The table lists the calculated band gap and maximum zone-centre phonon frequency without LO shift of 9 crystals that contain oxygen. All values were obtained with PW91 in SIESTA.

```
crystal	band gap (eV)	max. phonon at Γ, no LO shift (cm⁻¹)
MgSiO3 (R-3)	5.691	766
Y2O3 (P-3m1)	4.115	496
BaZrO3 (cubic perovskite)	3.046	491
BaTiO3 (cubic perovskite)	1.715	467
La4Se3S2O2 (Amm2)	0.995	396
WO3 (P4/nmm)	0.443	1026
TiNbO4 (Cmmm)	0.000	648
IrWO4 (Cmmm)	0.000	724
Ba2LaTi3O8 (P4/mmm)	0.000	534
```

A mean band gap of 0.572 eV is found for the 3 crystals that contain titanium, compared with 2.382 eV for the rest. The maximum zone-centre phonon frequency without LO shift and the band gap appear unrelated in these data.